# Films with (10-10) faces that contain tellurium: calculated ionisation energy, surface energy and band gap

The table below lists the ionisation energy, surface energy and band gap of 13 films with (10-10) faces that contain tellurium, which I calculated with PBE in GPAW.

```
crystal               crystal structure    film  ionisation energy (eV)  surface energy (J/m²)  band gap (eV)
CdTe(10-10)                      P3_221   9.3 Å                   5.067                  0.272            0.6
BeTe(10-10)                    wurtzite  13.8 Å                   5.190                  0.368            2.0
Mg3Te2Se(10-10)                  P6_3mc   3.9 Å                   5.691                  0.260            2.7
Cd6TeSe2S3(10-10)                  P31m   6.5 Å                   5.793                  0.270            1.8
Pb3Te2Se(10-10)                   P-3m1  15.8 Å                   4.595                  0.298            0.6
ZnTe(10-10)                    wurtzite  11.3 Å                   5.224                  0.215            1.6
Zn3Cd3TeSe3S2(10-10)               P31m  12.6 Å                   5.690                  0.251            1.5
Mg3Cd3Te2SeS3(10-10)               P31m  13.0 Å                   5.950                  0.239            1.8
Cd6Te5Se(10-10)                    P31m  13.9 Å                   5.407                  0.178            1.2
TlBiTe2(10-10)                     R-3m   6.6 Å                   4.432                  0.320            0.1
HgTe(10-10)                      P3_121   6.8 Å                   4.822                  0.168            0.7
MgTe(10-10)                      P6_3mc   4.0 Å                   5.765                  0.257            2.7
PtTe2(10-10)                  CdI2 type   3.5 Å                   4.846                  0.251            0.4
```

The ionisation energy ranged from 4.432 eV for TlBiTe2(10-10) up to 5.950 eV for Mg3Cd3Te2SeS3(10-10). Crystals with a higher ionisation energy mostly had a larger band gap as well. One exception was Zn3Cd3TeSe3S2(10-10): its ionisation energy was higher than that of BeTe(10-10) (5.690 eV against 5.190 eV), yet its band gap was smaller (1.5 eV against 2.0 eV). I split the table into the 3 crystals that contain sulfur and the remainder. The mean ionisation energy was 5.811 eV for the first group and 5.104 eV for the second. Mg3Te2Se(10-10) and Zn3Cd3TeSe3S2(10-10) had nearly the same ionisation energy (5.691 eV and 5.690 eV) but clearly different band gap: 2.7 eV against 1.5 eV.